## Table: static permittivity and mean nearest-neighbour distance for crystals that contain nitrogen

Listed below are 6 crystals that contain nitrogen with their static permittivity and mean nearest-neighbour distance, calculated in the unnamed code at the r2SCAN+D4 level. The mean atomic mass is listed for reference. It was not computed. It is fixed by the formula.

```
crystal   structure  mean atomic mass (u)  static relative permittivity  mean nearest-neighbour distance (Å)
Ca2MgN2          Cc                    26                         15.91                                 2.18
InAlN2        P-4m2                    42                         10.02                                 1.97
GaN        wurtzite                    42                          9.75                                 1.94
Li4HN        I4_1/a                     7                         10.93                                 1.93
Zn2GaPN4        I-4                    36                          9.79                                 1.78
CuBC4N4       P-43m                    18                          3.32                                 1.27
```

Now compare mean nearest-neighbour distance and static permittivity. Crystals with a larger mean nearest-neighbour distance mostly have a higher static permittivity as well. This is a tendency, not a strict rule. Not every pair follows the trend. For InAlN2 the mean nearest-neighbour distance is 1.97 Å and the static permittivity is 10.02. For Li4HN they are 1.93 Å and 10.93. So InAlN2 has the larger mean nearest-neighbour distance, but its static permittivity is lower.